## Minimum direct gaps of crystals of three elements

Below are 9 crystals of three elements. Their minimum direct gaps were calculated with SCAN. The program was VASP. The crystal structures were relaxed beforehand with PBEsol. Unlike the other values, the mean atomic mass is fixed by the formula.

```
crystal  structure  minimum direct gap (eV)  mean atomic mass (u)
LiNbO3         R3c                    3.905                    30
Zn3P2O8     P2_1/c                    4.257                    30
Al3InN4      Pm-3m                    3.975                    31
TiSnO4      P6_3mc                    4.460                    38
LiInO2    I4_1/amd                    3.127                    38
LuVO4       I4_1/a                    2.844                    48
In6WO12        R-3                    2.698                    56
ScBiO3        P4mm                    2.595                    60
Cs2TeI6      Fm-3m                    1.764                   128
```

The largest minimum direct gap in the table belongs to TiSnO4, at 4.460 eV. The smallest belongs to Cs2TeI6, at 1.764 eV. Compare the mean atomic mass with the minimum direct gap. Where the mean atomic mass is higher, the minimum direct gap tends to be smaller. An exception is TiSnO4. Its mean atomic mass of 38 u is higher than the 30 u of LiNbO3. Its minimum direct gap of 4.460 eV is larger than the 3.905 eV of LiNbO3.